The densities of states near the Fermi level of 8 crystals of space group P6_3/mmc were computed with SIESTA, using PW91, and are shown in the following table. Structural relaxation was done beforehand, with PBEsol. Unlike the other columns, the mean atomic mass is taken from the formula, not from the calculations.

\begin{tabular}{lrr}
\hline
crystal & DOS within 0.2 eV of the Fermi level (states/eV per atom) & mean atomic mass (u) \\
\hline
InAu2 & 0.242 & 169.6 \\
Nb2BAs & 0.294 & 67.9 \\
Nb2AsC & 0.361 & 68.2 \\
BaZrTe3 & 0.410 & 122.3 \\
CsTiBr3 & 0.595 & 84.1 \\
Ni2Ge & 0.605 & 63.3 \\
Ti2InB & 0.609 & 55.3 \\
ZrTi2C & 0.652 & 49.7 \\
\hline
\end{tabular}

No crystal in the table exceeds the density of states near the Fermi level of ZrTi2C, which is 0.652 states/eV per atom, and none falls below that of InAu2, which is 0.242 states/eV per atom. If one sorts the crystals by density of states near the Fermi level, the mean atomic mass mostly moves the other way: a higher density of states near the Fermi level tends to come with a lower mean atomic mass. One exception is BaZrTe3. Its density of states near the Fermi level is higher than that of Nb2BAs (0.410 states/eV per atom against 0.294 states/eV per atom), and still its mean atomic mass, at 122.3 u, is higher than that of Nb2BAs, at 67.9 u. Averaged over the 3 crystals that contain titanium, the density of states near the Fermi level is 0.619 states/eV per atom. The remaining crystals give a mean of 0.382 states/eV per atom.